# On the maximum atomic spin moment and gap between filled and empty levels of point defects in crystals that contain nitrogen

The maximum atomic spin moment and gap between filled and empty levels of 10 point defects in crystals that contain nitrogen were calculated with HSE03 by means of the unnamed code. The values are reported in the table below. The structures used here had previously been relaxed with PBE.

| crystal | crystal structure | defect | max. spin moment of an atom (μB) | gap between filled and empty levels (eV) |
|---|---|---|---|---|
| Y2Al2GaInN6 | P1 | 16.7% Ti | 0.61 | 0.083 |
| Ge2SiN4 | Cc | Ge vacancy (site 2 of 2), cell of 27 atoms | 0.58 | 1.143 |
| YSc2Al2InN6 | P1 | 5.56% C | 0.41 | 1.335 |
| ScAlInN3 | Cc | Zn-doped, cell of 36 atoms | 0.39 | 0.575 |
| Y2ScInN4 | I4/mmm | Y vacancy, cell of 31 atoms | 0.35 | 0.000 |
| Si3Ge3N8 | Pm | 8.33% Al | 0.34 | 0.130 |
| InAlN2 | P3m1 | N interstitial, +1.5% biaxial strain in the (0001) plane, cell of 37 atoms | 0.29 | 0.556 |
| AlGa2N3 | P6_3mc | Pb-doped, cell of 36 atoms | 0.21 | 0.483 |
| BaCa3Zn2N4 | Amm2 | C-doped, cell of 30 atoms | 0.20 | 0.000 |
| ZnAl6SiN8 | Pm | Zn-on-N antisite (site 5 of 6), cell of 32 atoms | 0.07 | 0.879 |

The largest maximum atomic spin moment in the table is found for Y2Al2GaInN6 with 16.7% Ti (0.61 μB), and the smallest maximum atomic spin moment for the Zn-on-N antisite in ZnAl6SiN8 (0.07 μB). When the entries are compared, no systematic connection is found between the gap between filled and empty levels and the maximum atomic spin moment.